### Crystals of space group P-3m1 and their calculated formation energy and mean nearest-neighbour distance

The table gives the formation energy and mean nearest-neighbour distance calculated for 9 crystals of space group P-3m1. The calculations were performed with the unnamed plane-wave code at the PBEsol level. No calculation is involved in the mean atomic mass, which is fixed by the formula of each compound.

| crystal | mean atomic mass (u) | formation energy (eV/atom) | mean nearest-neighbour distance (Å) |
|---|---|---|---|
| V2N3 | 29 | -0.9704 | 1.740 |
| AlWN2 | 60 | -0.7481 | 2.057 |
| BaSrCa2Nb2O9 | 42 | -2.9019 | 2.092 |
| Mg2TaO3 | 46 | -2.3232 | 2.096 |
| LaSc2N3 | 45 | -1.6821 | 2.330 |
| Ca2Zn5Ni5 | 58 | -0.2334 | 2.523 |
| Sc3Sb2S | 68 | -1.2900 | 2.755 |
| LaCeCu2Sn2 | 107 | -0.5203 | 2.820 |
| Bi2Se | 166 | -0.1662 | 3.009 |

Among the crystals considered, Bi2Se has the largest mean nearest-neighbour distance, at 3.009 Å, while the smallest mean nearest-neighbour distance, 1.740 Å, is obtained for V2N3. A tendency for the mean nearest-neighbour distance to be larger in crystals whose mean atomic mass is higher can be seen in the table. This tendency does not hold for AlWN2 and LaSc2N3. Although AlWN2 has the higher mean atomic mass of the two (60 u against 45 u), its mean nearest-neighbour distance, 2.057 Å, is smaller than that of LaSc2N3, 2.330 Å.